The table lists band gap, mean nearest-neighbour distance and net spin moment per atom for 9 crystals that contain oxygen. All values were calculated with rev-vdW-DF2 in VASP.

| crystal | band gap (eV) | mean nearest-neighbour distance (Å) | net moment per atom (μB) |
|---|---|---|---|
| CuSn3O4 (Fmm2) | 0.364 | 2.06 | 0.00 |
| CdCu2PbO4 (P4mm) | 0.000 | 2.05 | 0.02 |
| V2WMoO8 (P-6m2) | 0.000 | 2.00 | 0.10 |
| NiH2O2 (C2/m) | 0.862 | 1.20 | 0.00 |
| Cr2SeI2O (Pmm2) | 0.000 | 2.39 | 1.00 |
| MnSnBr2O2 (Pmm2) | 0.000 | 2.27 | 0.00 |
| NiCl2O8 (R-3) | 1.421 | 1.51 | 0.18 |
| NiH12N6O4 (C2/m) | 0.925 | 1.14 | 0.09 |
| VO2 (P4_2/mnm) | 0.000 | 1.92 | 0.33 |

Cr2SeI2O has the largest mean nearest-neighbour distance in the table: 2.39 Å. NiH12N6O4 has the smallest: 1.14 Å. The trend is negative. A larger mean nearest-neighbour distance usually comes with a smaller band gap. CuSn3O4 and VO2 form an exception. CuSn3O4 has a larger mean nearest-neighbour distance (2.06 Å against 1.92 Å). Its band gap is larger all the same (0.364 eV against 0.000 eV).